Films that contain oxygen: mean nearest-neighbour distance and surface energy

The following table brings together 15 films that contain oxygen, with mean nearest-neighbour distance and surface energy for each, as calculated with rigid-ion Morse in the program LAMMPS 22 Jul 2025.

```
crystal,crystal structure,film,mean nearest-neighbour distance (Å),surface energy (J/m²)
Cu2O(111),Pn-3m,7.5 Å,1.8382,0.729
ZnSiO3(11-20),R3m,9.4 Å,1.7303,0.338
Sr2ZrTiO6(100),I4/m,5.7 Å,2.0297,1.518
TiSnO4(100),Pmn2_1,4.6 Å,1.8651,2.495
Ba2TiO4(001),I4/mmm,20.2 Å,2.2060,0.626
CaMgO2(10-10),R-3m,3.7 Å,2.1231,1.512
GeSnO4(100),I-4m2,5.9 Å,1.8496,1.645
ZrGeO4(100),I-4m2,3.9 Å,1.8450,1.713
ScAlO3(11-20),R-3,10.0 Å,1.8619,2.074
MgO(001),rock salt,6.3 Å,2.1148,1.109
SnSiO4(010),P2_1/c,6.8 Å,1.7151,1.626
CaSnO3(11-20),R-3,8.3 Å,2.0492,1.679
MgZnO2(11-20),R-3m,6.0 Å,2.0070,1.955
Li2O(111),antifluorite,13.2 Å,1.9966,0.650
ZrO2(010),Pnma,6.8 Å,2.0740,2.494
```

The mean nearest-neighbour distance and the surface energy show no clear connection in this table. Of all the crystals listed, TiSnO4(100) has the highest surface energy, namely 2.495 J/m², and ZnSiO3(11-20) the lowest, namely 0.338 J/m².